Below are 13 crystals of space group R3m. The Fermi velocity and density of states near the Fermi level in the table come from r2SCAN calculations run in VASP. Before these calculations, the structures had been relaxed with PBE. The mean atomic mass follows from the formula alone and was not computed.

| crystal | mean Fermi velocity (×10⁵ m/s) | mean atomic mass (u) | DOS within 0.2 eV of the Fermi level (states/eV per atom) |
|---|---|---|---|
| Si2GeC | 6.232 | 35 | 0.179 |
| B2SbN | 4.388 | 39 | 0.183 |
| TiTaCN | 6.784 | 64 | 0.329 |
| NbWCN | 6.445 | 76 | 0.333 |
| TiCrCN | 3.880 | 31 | 0.360 |
| CoPdSeO | 2.735 | 65 | 0.448 |
| TiMoN | 4.055 | 53 | 0.495 |
| ZnPtAs2 | 5.895 | 103 | 0.500 |
| WMoN | 4.008 | 98 | 0.522 |
| CdCuO2 | 1.824 | 52 | 0.610 |
| HfNbSiC | 3.592 | 78 | 0.672 |
| NiAgAsBr | 3.177 | 80 | 0.673 |
| MgRuP2 | 3.437 | 47 | 0.842 |

MgRuP2 has the highest density of states near the Fermi level in the table at 0.842 states/eV per atom, and Si2GeC the lowest density of states near the Fermi level at 0.179 states/eV per atom. The density of states near the Fermi level and the Fermi velocity tend to move in opposite directions in this table. The trend breaks for ZnPtAs2 and TiCrCN. Although ZnPtAs2 has the higher density of states near the Fermi level of the two (0.500 states/eV per atom and 0.360 states/eV per atom), its Fermi velocity is higher, at 5.895 ×10⁵ m/s against 3.880 ×10⁵ m/s. The mean density of states near the Fermi level is 0.370 states/eV per atom among the 6 crystals that contain nitrogen and 0.561 states/eV per atom among the others.